Calculations with r2SCAN+D3(BJ)-ATM in the unnamed code give the minimum direct gap and mean nearest-neighbour distance listed below for 14 crystals of two elements. The mean atomic mass is given by the formula of each crystal and does not come from the calculations.

```
crystal,minimum direct gap (eV),mean nearest-neighbour distance (Å),mean atomic mass (u)
Al2O3 (C2/m),5.9,1.78,20
Al2O3 (Pna2_1),6.1,1.79,20
Cu3N (ReO3 type),0.8,1.89,51
Ga2O3 (R3m),2.7,1.94,37
SnO2 (rutile),1.8,2.05,50
ZrO2 (P2_1/c),4.2,2.09,41
In2O3 (Fdd2),1.3,2.11,56
ZnO (rock salt),3.1,2.13,41
NbN (I4_1md),0.9,2.22,53
ScN (rock salt),1.3,2.24,29
MoS2 (P6_3/mmc),1.7,2.40,53
Ta2Se5 (C2/c),0.3,2.44,108
InP (wurtzite),1.2,2.55,73
Rb2Se (antifluorite),2.6,3.46,83
```

The largest mean nearest-neighbour distance in the table belongs to Rb2Se, at 3.46 Å, and the smallest to Al2O3 (C2/m), at 1.78 Å. As a general tendency, the mean atomic mass is higher where the mean nearest-neighbour distance is larger. One exception concerns ScN and Cu3N. The mean nearest-neighbour distance is larger for ScN (2.24 Å) than for Cu3N (1.89 Å), while the mean atomic mass of ScN, at 29 u, is lower than that of Cu3N, at 51 u.